Films that contain arsenic compared by band gap, electron affinity and ionisation energy

Using PBE in SIESTA 5.4.2, we computed the band gap, electron affinity and ionisation energy of 11 films that contain arsenic. The table summarizes what came out. Structural relaxation was done separately, with LDA, ahead of the calculations reported here.

```
crystal            crystal structure   film  band gap (eV)  electron affinity (eV)  ionisation energy (eV)
K2NiAs2(100)                    Cmcm  6.4 Å          0.505                    0.73                     1.2
Al4InSbAs4(010)                 Imm2  4.1 Å          1.504                    3.48                     5.0
AlInSbAs(11-20)                 P3m1  4.3 Å          1.626                    3.49                     5.1
AlGa4As3P2(11-20)                R3m  3.9 Å          1.777                    3.54                     5.3
Ga3AlAs4(010)                     Cm  7.9 Å          1.547                    3.66                     5.2
AlIn4As2P3(11-20)                R3m  8.2 Å          1.287                    3.77                     5.1
B3SbAs2(100)                    Imm2  3.5 Å          1.104                    3.99                     5.1
InAs(11-20)                 wurtzite  6.4 Å          1.067                    4.08                     5.1
Ga3As2N(11-20)                  P3m1  5.6 Å          0.629                    4.25                     4.9
Al3BAs4(11-20)                   R3m  9.6 Å          0.489                    4.34                     4.8
Ga2AsP(11-20)                    R3m  5.8 Å          0.238                    4.81                     5.1
```

The band gap spans a range from 0.238 eV for Ga2AsP(11-20) up to 1.777 eV for AlGa4As3P2(11-20). Sorting by ionisation energy and by band gap gives broadly similar orders, since crystals with a higher ionisation energy tend to have a larger band gap. A counterexample: InAs(11-20) (ionisation energy 5.1 eV, band gap 1.067 eV) and Al4InSbAs4(010) (ionisation energy 5.0 eV, band gap 1.504 eV). The ionisation energy of InAs(11-20) is higher, yet its band gap is smaller. With almost equal ionisation energy, 5.0 eV for Al4InSbAs4(010) and 5.1 eV for Ga2AsP(11-20), the two crystals still differ clearly in band gap, at 1.504 eV and 0.238 eV.